Tabulated are calculated volume per atom and formation energy (PET-MAD-S 1.6+D3(BJ), UPET) for 12 crystals of space group Cm that contain nitrogen.

```
crystal       volume per atom (Å³)  formation energy (eV/atom)
Al2Ga2InN5                   11.61                       −0.96
AsPBr4N2                     27.92                       −0.31
Sc4AlGaIn2N8                 10.85                       −1.34
AlGaIn2N4                    12.95                       −0.62
Sc4AlGa2InN8                 10.47                       −1.38
Ga3InN4                      12.24                       −0.54
Sc2AlIn3N6                   14.15                       −0.95
AlB5PN5                      11.63                       −1.03
Sc3AlIn2N6                   11.09                       −1.35
YGaIn2N4                     15.00                       −0.62
Al2In2AsN3                   15.16                       −0.57
Al2InBN4                     10.12                       −0.65
```

Among these crystals, AsPBr4N2 shows the highest formation energy and Sc4AlGa2InN8 the lowest, with −0.31 eV/atom and −1.38 eV/atom. Volume per atom and formation energy tend to increase together across the table. The trend does not hold for AlB5PN5 and Al2InBN4: with a larger volume per atom (11.63 Å³ against 10.12 Å³), AlB5PN5 has a lower formation energy (−1.03 eV/atom against −0.65 eV/atom). Crystals that contain scandium (4 in total) average −1.25 eV/atom in formation energy, the others −0.66 eV/atom.

Some of these crystals exist only on paper, and calculations of this kind do not show whether all can be made.